**Crystals of space group P3m1 that contain antimony: mean nearest-neighbour distance, minimum direct gap and density**

This table contains mean nearest-neighbour distance, minimum direct gap and density of 7 crystals of space group P3m1 that contain antimony. The values come from PBE+D3 calculations run in CP2K. Mean atomic mass is given for reference and is fixed by the formula of each crystal.

| crystal | mean atomic mass (u) | mean nearest-neighbour distance (Å) | minimum direct gap (eV) | density (g/cm³) |
|---|---|---|---|---|
| B3SbAsP | 43 | 2.042 | 1.5 | 4.96 |
| Al3SbAsP | 51 | 2.461 | 0.6 | 3.51 |
| Al2InSb3 | 89 | 2.708 | 0.6 | 4.65 |
| Al4SbAs3 | 57 | 2.499 | 0.6 | 3.81 |
| Al2GaSb3 | 81 | 2.681 | 0.5 | 4.55 |
| Al2SbAs | 63 | 2.535 | 0.3 | 3.94 |
| InAlSb2 | 96 | 2.729 | 0.3 | 4.90 |

Of all entries, InAlSb2 shows the largest mean nearest-neighbour distance (2.729 Å) and B3SbAsP the smallest (2.042 Å). Ranking the entries by mean nearest-neighbour distance gives the same sequence as ranking them by mean atomic mass.